Calculated minimum direct gap and mean nearest-neighbour distance for a set of crystals that contain arsenic

Here we give the minimum direct gap and mean nearest-neighbour distance for 6 crystals that contain arsenic. These are calculated values, obtained with RPBE in the unnamed code. Keep in mind that the mean atomic mass is taken from the formula and is not an output of the calculations.

<table>
<tr><th>crystal</th><th>structure</th><th>mean atomic mass (u)</th><th>minimum direct gap (eV)</th><th>mean nearest-neighbour distance (Å)</th></tr>
<tr><td>LaAs</td><td>zinc blende</td><td>106.92</td><td>1.584</td><td>2.976</td></tr>
<tr><td>LaAs</td><td>P6_3/mmc</td><td>106.92</td><td>0.527</td><td>3.039</td></tr>
<tr><td>GaAlAs2</td><td>P3m1</td><td>61.64</td><td>0.569</td><td>2.503</td></tr>
<tr><td>AlAs</td><td>wurtzite</td><td>50.95</td><td>1.713</td><td>2.497</td></tr>
<tr><td>AlAs</td><td>zinc blende</td><td>50.95</td><td>1.734</td><td>2.499</td></tr>
<tr><td>BAs</td><td>zinc blende</td><td>42.87</td><td>3.235</td><td>2.096</td></tr>
</table>

Crystals with a larger minimum direct gap tend to have a smaller mean nearest-neighbour distance, though not without exceptions. The rule does not hold for every pair. Although LaAs (zinc blende) has the larger minimum direct gap (1.584 eV, compared with 0.569 eV for GaAlAs2), its mean nearest-neighbour distance of 2.976 Å is larger than the 2.503 Å of GaAlAs2. LaAs (P6_3/mmc) and BAs mark the lower and upper limits of the minimum direct gap, with 0.527 eV and 3.235 eV respectively.